Crystals of three elements: calculated volume per atom and maximum zone-centre phonon frequency without LO shift

Calculated values of the volume per atom and maximum zone-centre phonon frequency without LO shift for 12 crystals of three elements are summarized below. The calculations used PET-OMat-S as implemented in UPET.

| crystal | volume per atom (Å³) | max. phonon at Γ, no LO shift (cm⁻¹) |
|---|---|---|
| Cu4HN (P-43m) | 10.89 | 1234 |
| CsPbF3 (cubic perovskite) | 23.53 | 151 |
| YbBiSb (Amm2) | 28.10 | 118 |
| ScAuC2 (P4/nmm) | 13.42 | 1458 |
| SiSn2Pb (Pmm2) | 33.83 | 289 |
| SrHfC4 (C2/m) | 13.91 | 1589 |
| Ta2CoRu (P4/mmm) | 15.28 | 162 |
| ZrNbF6 (Fm-3m) | 19.24 | 555 |
| Nb2WMo3 (Cmm2) | 16.63 | 244 |
| InOF (Fddd) | 13.19 | 572 |
| MnZnF4 (I4_1/a) | 12.19 | 465 |
| MnZnO3 (I4/mcm) | 10.01 | 795 |

- The highest maximum zone-centre phonon frequency without LO shift in the table belongs to SrHfC4 (1589 cm⁻¹), and the lowest to YbBiSb (118 cm⁻¹).
- As a rule, though not without exceptions, the crystals with the higher maximum zone-centre phonon frequencies without LO shift show the smaller volumes per atom.
- Compared with MnZnF4, SrHfC4 has a higher maximum zone-centre phonon frequency without LO shift (1589 cm⁻¹ versus 465 cm⁻¹) but a volume per atom that is larger (13.91 Å³ versus 12.19 Å³), contrary to the general tendency.